## Crystals of space group Pm-3m that contain carbon compared by formation energy, density of states near the Fermi level, lattice parameter a and maximum atomic spin moment

The table collects PBE results from the unnamed code for the formation energy, density of states near the Fermi level, lattice parameter a and maximum atomic spin moment of 10 crystals of space group Pm-3m that contain carbon.

```
crystal,formation energy (eV/atom),DOS within 0.2 eV of the Fermi level (states/eV per atom),a (Å),max. spin moment of an atom (μB)
LiNi3C,-0.090,0.851,3.7545,0.181
GaFe3C,-0.093,0.826,3.7601,1.071
Mn3GaC,-0.164,0.761,3.8062,1.218
Co3HgC,0.207,1.069,3.8489,0.413
CaNi3C,-0.048,0.981,3.9555,0.110
Pr3GaC,-0.362,3.915,4.9610,1.853
Pr3ZnC,-0.187,4.118,4.9812,1.941
Pr3AlC,-0.287,4.045,4.9853,1.848
Pr3InC,-0.403,3.952,5.0456,1.889
Pr3CdC,-0.254,4.119,5.0490,1.973
```

- A larger maximum atomic spin moment largely goes together with a lower formation energy, though not for every pair of crystals.
- Compared with Pr3GaC, Pr3ZnC has a larger maximum atomic spin moment (1.941 μB against 1.853 μB) but a higher formation energy (-0.187 eV/atom against -0.362 eV/atom), contrary to the trend.
- Another exception involves Pr3CdC and Pr3InC. The maximum atomic spin moment of Pr3CdC is larger, at 1.973 μB compared with 1.889 μB, but its formation energy of -0.254 eV/atom is higher than the -0.403 eV/atom of Pr3InC.